For 7 crystals of space group F-43m that contain rhodium, the lattice parameter a and elastic constant C44 were calculated with PBEsol using the unnamed code and are given below.

| crystal | a (Å) | C44 (GPa) |
|---|---|---|
| TiNbRhMo | 6.26 | 77.9 |
| TiAgRhRu | 6.16 | 84.5 |
| TiAlCuRh | 6.02 | 94.2 |
| TiMnRhGe | 5.91 | 105.5 |
| MnCoRhGe | 5.85 | 110.2 |
| TaRhWMo | 6.29 | 116.0 |
| AlAgRhRu | 6.11 | 116.4 |

Among these crystals, the lattice parameter a is largest for TaRhWMo, at 6.29 Å, and smallest for MnCoRhGe, at 5.85 Å. A plot of the elastic constant C44 against the lattice parameter a would show no clear trend for this set.